Work function and density of states near the Fermi level for a set of films that contain ruthenium

Here are calculated values for 13 films that contain ruthenium, covering work function and density of states near the Fermi level, obtained with PBEsol using CP2K. The crystal structures were relaxed beforehand with PBE.

| crystal | crystal structure | film | work function (eV) | DOS within 0.2 eV of the Fermi level (states/eV per atom) |
|---|---|---|---|---|
| Ni2RuSi6(100) | I4/mmm | 3.9 Å | 4.54 | 0.5 |
| NiPdRuSi6(100) | I4mm | 3.9 Å | 4.50 | 0.5 |
| Ti3Ta3Cu2Ru4(10-10) | P-3m1 | 11.4 Å | 4.02 | 0.7 |
| Al3Ru5Si2(110) | – | 11 Å, Si at the surface | 5.07 | 0.8 |
| Ru2SbP(100) | Pmn2_1 | 9.4 Å | 4.80 | 0.8 |
| AlRuW(11-20) | P3m1 | 7.1 Å | 4.37 | 0.8 |
| ScHfRu2(110) | P4/mmm | 9.1 Å | 4.37 | 0.9 |
| AlRu(110) | CsCl type | 12.7 Å | 4.98 | 0.9 |
| TaNbRu2(110) | P4/mmm | 8.7 Å | 4.91 | 1.0 |
| Ir2Ru(0001) | CdI2 type | 13.4 Å | 5.61 | 1.1 |
| RuRe(10-10) | P-3m1 | 4.8 Å | 4.98 | 1.2 |
| RhRu3(001) | Cmcm | 4.3 Å | 5.25 | 1.4 |
| IrRu(110) | P4/mmm | 3.8 Å | 5.54 | 1.9 |

Splitting the table, the 3 crystals that contain silicon come to a mean density of states near the Fermi level of 0.6 states/eV per atom, and the others to 1.1 states/eV per atom. As a rough rule in this table, the density of states near the Fermi level is higher for crystals whose work function is larger, although not every pair follows it. This does not hold for Al3Ru5Si2(110) and TaNbRu2(110): the work function of Al3Ru5Si2(110) is larger (5.07 eV compared with 4.91 eV), but its density of states near the Fermi level is lower, 0.8 states/eV per atom against 1.0 states/eV per atom. Ni2RuSi6(100) and AlRuW(11-20) also go against the trend: Ni2RuSi6(100) has the larger work function (4.54 eV against 4.37 eV), yet its density of states near the Fermi level is lower, at 0.5 states/eV per atom compared with 0.8 states/eV per atom for AlRuW(11-20).